## Crystals that contain iron: density, volume per atom and formation energy

For 12 crystals that contain iron, the table gives density, volume per atom and formation energy. The values come from PBEsol calculations run in VASP. Only the mean atomic mass is not calculated. It is fixed by the formula.

```
crystal        structure  density (g/cm³)  volume per atom (Å³)  mean atomic mass (u)  formation energy (eV/atom)
FeW                 Cmmm            14.90                 13.36                119.84                      0.1356
Fe6SiPb             R-3m             9.75                 12.14                 71.29                      0.0360
MnFeNi2            P-6m2             9.06                 10.45                 57.04                      0.0355
Fe6CoNi             Amm2             8.51                 11.05                 56.59                      0.0181
FeCo2NiB4             Pm             7.53                  7.60                 34.46                     −0.4506
LaFe2Ge2          I4/mmm             7.89                 16.67                 79.17                     −0.5180
FeMoP               Pnma             8.58                 11.79                 60.92                     −0.7252
Ti2FeS4           spinel             3.87                 17.16                 39.97                     −1.1270
TiFe2BiO6             R3             6.72                 11.48                 46.45                     −1.7060
ScFeBi2O6           C2/m             8.06                 12.67                 61.48                     −1.7123
Ba2Ca2Fe3HgO8     P4/mmm             6.19                 14.27                 53.18                     −1.9501
SrSc2FeO6            R-3             4.44                 12.33                 32.94                     −2.6577
```

Crystals with a higher density mostly have a higher formation energy as well. The trend does not hold for FeMoP and FeCo2NiB4. Although the density of FeMoP is higher (8.58 g/cm³ versus 7.53 g/cm³), its formation energy is lower (−0.7252 eV/atom versus −0.4506 eV/atom). The density is highest for FeW and lowest for Ti2FeS4, at 14.90 g/cm³ and 3.87 g/cm³ respectively.